**The band gap and effective electron mass of crystals of four elements**

This table covers 12 crystals of four elements. Their band gap and effective electron mass were obtained from calculations with PBE+D3 in Quantum ESPRESSO 7.5. The geometries used here come from an earlier relaxation with PBE. Unlike the other columns, the mean atomic mass derives from the formula rather than from the calculations.

\begin{tabular}{lrrrr}
\hline
crystal & structure & band gap (eV) & mean atomic mass (u) & electron mass (mₑ) \\
\hline
Zn4HgTeSe4 & Imm2 & 0.352 & 90.56 & 0.05 \\
ZnBeCd2Se4 & Pm & 0.930 & 76.89 & 0.11 \\
GaInCdSe4 & I-4 & 1.102 & 87.55 & 0.12 \\
InGaZnO4 & R3m & 1.135 & 44.85 & 0.18 \\
Li7AgAuN3 & R3m & 0.393 & 32.95 & 0.21 \\
Si2Ge3PbN8 & Pm & 1.182 & 42.38 & 0.33 \\
Cs6IClO2 & P-6m2 & 1.661 & 99.18 & 0.37 \\
Cs2CdHgF6 & Fm-3m & 1.680 & 69.28 & 0.40 \\
LiSiNO & Pca2\_1 & 5.325 & 16.26 & 0.50 \\
KNa7B4O10 & P1 & 3.668 & 18.33 & 0.52 \\
Na7AgB4O10 & P1 & 2.691 & 21.46 & 0.56 \\
CsSbH2O4 & P2\_1 & 2.791 & 40.09 & 0.63 \\
\hline
\end{tabular}

Where the effective electron mass is larger, the band gap is usually larger too. Take Li7AgAuN3 and GaInCdSe4. The effective electron mass of Li7AgAuN3 is larger, 0.21 mₑ against 0.12 mₑ, but its band gap, 0.393 eV, is smaller than that of GaInCdSe4, 1.102 eV. CsSbH2O4 shows the largest effective electron mass in the table (0.63 mₑ), while Zn4HgTeSe4 shows the smallest effective electron mass (0.05 mₑ). Of the entries, 3 contain selenium. Their effective electron mass averages 0.09 mₑ, against 0.41 mₑ for the others.